For 17 crystals that contain molybdenum, the density of states near the Fermi level, formation energy and mean nearest-neighbour distance below were calculated with LDA using SIESTA.

| crystal | DOS within 0.2 eV of the Fermi level (states/eV per atom) | formation energy (eV/atom) | mean nearest-neighbour distance (Å) |
|---|---|---|---|
| ZrHfW2Mo2 (Imm2) | 0.48 | -0.1406 | 2.79 |
| Nb3Mo (Fm-3m) | 1.00 | -0.0658 | 2.78 |
| PtMo (Pmma) | 0.73 | -0.3711 | 2.70 |
| NbMoSi4 (Cmmm) | 0.28 | -0.5623 | 2.63 |
| TiMoGe (R3m) | 0.90 | 0.0674 | 2.54 |
| WMoP2Br2 (P-6m2) | 0.86 | -0.2695 | 2.52 |
| Al4Ni2Mo3 (C222) | 0.77 | -0.0256 | 2.52 |
| NbMoSe3S (P3m1) | 0.47 | -0.8849 | 2.51 |
| TiMo2Si6 (C222) | 0.39 | -0.6089 | 2.50 |
| NbMoSe2S2 (P3m1) | 0.47 | -1.0151 | 2.47 |
| CoPdMo2Si2 (R-3m) | 0.65 | 0.2600 | 2.40 |
| Ni2Mo2SiGe3 (Pm) | 0.68 | -0.1507 | 2.37 |
| Ta2MoN3 (P-6m2) | 0.38 | -1.4912 | 2.19 |
| ZrMoN2 (P-6m2) | 0.56 | -1.4937 | 2.17 |
| MoN (zinc blende) | 0.98 | -0.6347 | 1.99 |
| WMoO5 (Amm2) | 0.29 | -2.4237 | 1.89 |
| CrMoO6 (P4/mmm) | 0.46 | -1.9180 | 1.82 |

A higher formation energy tends to go with a larger mean nearest-neighbour distance. CoPdMo2Si2 is an exception: its formation energy is higher than that of PtMo (0.2600 eV/atom against -0.3711 eV/atom), yet its mean nearest-neighbour distance is smaller (2.40 Å against 2.70 Å).

Another exception concerns Ni2Mo2SiGe3, whose formation energy of -0.1507 eV/atom is higher than the -0.8849 eV/atom of NbMoSe3S, but whose mean nearest-neighbour distance of 2.37 Å is smaller than the 2.51 Å of NbMoSe3S. The largest mean nearest-neighbour distance belongs to ZrHfW2Mo2 (2.79 Å), the smallest mean nearest-neighbour distance to CrMoO6 (1.82 Å).